Crystals that contain selenium: effective hole mass and minimum direct gap

This table gives effective hole mass and minimum direct gap for 11 crystals that contain selenium. Calculations done in GPAW at the GLLB-SC level. Crystal structures: relaxed with PBE+D3(BJ) first. The values here were calculated on those.

```
crystal            hole mass (mₑ)  minimum direct gap (eV)
Bi2Sb2Te4SeS (Cm)             0.1                      0.7
GaInSe2 (P6_3mc)              0.2                      1.0
Zr2TiSe3S3 (R3)               0.3                      1.2
Sb2Se3 (Pnma)                 0.5                      1.5
WTeSe (P-6m2)                 0.6                      1.0
Hf3SeS5 (Cm)                  0.6                      1.7
Sn3Se5S (R3)                  0.7                      1.4
WSe2 (P6_3/mmc)               0.9                      1.9
WMoSe3S (P3m1)                0.9                      1.8
Sn4SeS7 (P3m1)                0.9                      2.3
BiSeCl (Pnma)                 1.3                      3.0
```

Largest value of effective hole mass is for BiSeCl (1.3 mₑ). Smallest is for Bi2Sb2Te4SeS (0.1 mₑ). Effective hole mass and minimum direct gap tend to rise together here. There are exceptions. One case that does not fit: WTeSe against Zr2TiSe3S3. The effective hole mass of WTeSe is larger (0.6 mₑ against 0.3 mₑ). Its minimum direct gap is smaller (1.0 eV against 1.2 eV).